For 12 crystals that contain germanium, the band gaps were calculated with B3LYP using VASP. The results are tabulated below. The calculations started from structures already relaxed with PBE. The mean atomic mass in the table was not calculated in these runs. It follows from the formula.

| crystal | structure | band gap (eV) | mean atomic mass (u) |
|---|---|---|---|
| GeSnBi2Sb2Te8 | P2 | 0.861 | 134 |
| Ge5C3 | P-43m | 0.544 | 50 |
| GeO2 | P6_222 | 5.074 | 35 |
| Cd2GeSnO6 | R3 | 2.567 | 51 |
| TiGeO3 | cubic perovskite | 3.612 | 34 |
| Zn2GeSnO6 | R3 | 3.235 | 42 |
| Sc2GeTe4 | Cccm | 1.427 | 96 |
| MgTi2GeO6 | R3 | 3.104 | 29 |
| SiGe7 | P-43m | 0.911 | 67 |
| Si2GeSnO8 | Pm | 4.129 | 31 |
| TiGeO4 | F-43m | 6.235 | 31 |
| HfGeO3 | cubic perovskite | 2.925 | 60 |

In most cases, a crystal with a higher mean atomic mass showed a smaller band gap. Against this tendency, the band gap of GeO2 (5.074 eV) was larger than that of MgTi2GeO6 (3.104 eV), even though GeO2 had the higher mean atomic mass (35 u against 29 u). Averaged over the 8 crystals that contain oxygen, the band gap was 3.860 eV, against 0.936 eV for the rest.